The following table gives mean nearest-neighbour distance, bulk modulus and elastic constant C33 for 8 crystals that contain hafnium. These are calculated values, obtained with CP2K 2026.2 at the rev-vdW-DF2 level.

| crystal | mean nearest-neighbour distance (Å) | bulk modulus (GPa) | C33 (GPa) |
|---|---|---|---|
| HfMoS4 (P-6m2) | 2.482 | 56.1 | 57.76 |
| HfSnS4 (P3m1) | 2.578 | 37.2 | 36.16 |
| HfSeS (R3m) | 2.583 | 43.5 | 40.79 |
| ZrHfSe2S2 (P3m1) | 2.595 | 39.0 | 43.19 |
| HfTaSe4 (P-6m2) | 2.651 | 43.3 | 42.75 |
| HfTaGe2 (P4/mmm) | 2.667 | 132.4 | 327.14 |
| HfSnSe4 (P-3m1) | 2.725 | 33.4 | 33.96 |
| HfTeSe (P3m1) | 2.756 | 32.9 | 40.62 |

On the whole, crystals with a higher elastic constant C33 also have a higher bulk modulus. Compare ZrHfSe2S2 with HfSeS: elastic constant C33 43.19 GPa against 40.79 GPa, bulk modulus 39.0 GPa against 43.5 GPa. Here the higher elastic constant C33 comes with a lower bulk modulus, contrary to the tendency.